Results for crystals that contain palladium: formation energy, maximum zone-centre phonon frequency without LO shift, Young's modulus and mean nearest-neighbour distance

For 9 crystals that contain palladium, the formation energy, maximum zone-centre phonon frequency without LO shift, Young's modulus and mean nearest-neighbour distance were calculated with MACE-MPA-0 using MACE, and the results are collected in the table below.

```
crystal            formation energy (eV/atom)  max. phonon at Γ, no LO shift (cm⁻¹)  Young's modulus (GPa)  mean nearest-neighbour distance (Å)
Ni3Pd2Pt3Si4 (Pm)                     -0.5915                                409.76                    106                               2.3494
Co4PdPt2Rh (P2/m)                      0.0170                                226.19                    266                               2.6386
Co2NiPd (Cmmm)                         0.0847                                259.50                    267                               2.5593
PdPtSi2 (P2_1/m)                      -0.6318                                348.99                    174                               2.4374
Cu3Pd3Sb2 (I-4m2)                     -0.2170                                178.66                     81                               2.7205
PdIrSi2 (P2_1/m)                      -0.6495                                380.58                    202                               2.4302
Fe9Pd2Pt (P4/mmm)                      0.0173                                199.78                    115                               2.6377
Co5Pd3 (P-6m2)                         0.0775                                237.02                    181                               2.5221
CoPdSiGe (P2_1)                       -0.3313                                383.98                    120                               2.3350
```

Ni3Pd2Pt3Si4 tops the table for maximum zone-centre phonon frequency without LO shift with 409.76 cm⁻¹, while Cu3Pd3Sb2 comes last with 178.66 cm⁻¹. As a rule, though not in every case, the mean nearest-neighbour distance is smaller where the maximum zone-centre phonon frequency without LO shift is higher. Ni3Pd2Pt3Si4 and CoPdSiGe go against this tendency. Ni3Pd2Pt3Si4 has the higher maximum zone-centre phonon frequency without LO shift (409.76 cm⁻¹ against 383.98 cm⁻¹), yet its mean nearest-neighbour distance is larger (2.3494 Å against 2.3350 Å). Averaged over the 4 crystals that contain silicon, the maximum zone-centre phonon frequency without LO shift is 380.83 cm⁻¹. The remaining crystals average 220.23 cm⁻¹.